A table of maximum atomic spin moment and maximum gap near the Fermi level for point defects in crystals that contain chlorine

We used GPAW 26.7.0 with HSE06@PBE to calculate the maximum atomic spin moment and maximum gap near the Fermi level of 11 point defects in crystals that contain chlorine, and the table summarizes what came out. Each structure was first relaxed with r2SCAN, and these calculations started from the result.

| crystal | crystal structure | defect | max. spin moment of an atom (μB) | max. gap near the Fermi level (eV) |
|---|---|---|---|---|
| Mg4AsBr3Cl2 | P-62m | Mg vacancy (next to 2 As and 3 Br), cell of 29 atoms | 0.28 | 1.9 |
| CsSrCl3 | Cmcm | Cl vacancy (5-fold site), cell of 29 atoms | 0.03 | 4.8 |
| KAuCl4 | P2_1/c | Au vacancy (site 2 of 2), cell of 23 atoms | 0.35 | 1.7 |
| KClO3 | P2_1/m | Te-doped, cell of 40 atoms | 0.15 | 4.7 |
| Li6BrClO2 | P4/mmm | Br vacancy, cell of 39 atoms | 0.01 | 3.1 |
| CaCl2 | Pnnm | 12.5% Sb | 0.35 | 2.3 |
| YClO | P4/nmm | N-doped, cell of 24 atoms | 0.26 | 3.6 |
| CdCl2 | – | 25% Sb, sheet | 0.35 | 1.9 |
| AlCl3 | – | Al vacancy, sheet, cell of 31 atoms | 0.23 | 2.5 |
| NaCl | rock salt | Cl interstitial, cell of 33 atoms | 0.22 | 3.3 |
| CaH2CClO3 | C2/m | La-doped, cell of 32 atoms | 0.09 | 3.8 |

The maximum atomic spin moment and the maximum gap near the Fermi level broadly move in opposite directions: a larger maximum atomic spin moment usually comes with a smaller maximum gap near the Fermi level. Te-doped KClO3 and the Br vacancy in Li6BrClO2 run against this tendency. Although the maximum atomic spin moment of Te-doped KClO3 is larger, 0.15 μB as against 0.01 μB, its maximum gap near the Fermi level (4.7 eV) is larger than that of the Br vacancy in Li6BrClO2 (3.1 eV). For the 4 crystals that contain oxygen, the mean maximum gap near the Fermi level comes to 3.8 eV, and for the rest it comes to 2.6 eV.